Calculated ionisation energy and electron affinity of sheets that contain sulfur

The table lists the ionisation energy and electron affinity of 10 sheets that contain sulfur, calculated with PBE0@PBE in GPAW 26.7.0. All structures had been relaxed with PBE+D3(BJ) first.

| crystal | form | ionisation energy (eV) | electron affinity (eV) |
|---|---|---|---|
| WS2 | 3 layers | 5.71 | 3.4 |
| Bi4Te2Se3S | 2 layers | 5.68 | 4.5 |
| SnS2 | 4 layers | 7.56 | 4.7 |
| Sn2SeS3 | 2 layers | 7.31 | 4.7 |
| ZrHf2Se4S2 | 2 layers | 6.43 | 4.5 |
| Sn3Se2S4 | single layer | 7.03 | 4.7 |
| HfSeS | 4 layers | 6.49 | 4.4 |
| In2SeS | 2 layers | 6.37 | 3.4 |
| Sb2S3 | single layer | 6.07 | 3.6 |
| GaInS2 | 2 layers | 6.80 | 3.7 |

For the 3 crystals that contain tin, the electron affinity averages 4.7 eV. For the others it averages 3.9 eV. The ionisation energy mostly rises with the electron affinity: a larger electron affinity tends to come with a higher ionisation energy. The trend fails for Bi4Te2Se3S against In2SeS. With the larger electron affinity (4.5 eV against 3.4 eV), Bi4Te2Se3S has the lower ionisation energy (5.68 eV against 6.37 eV).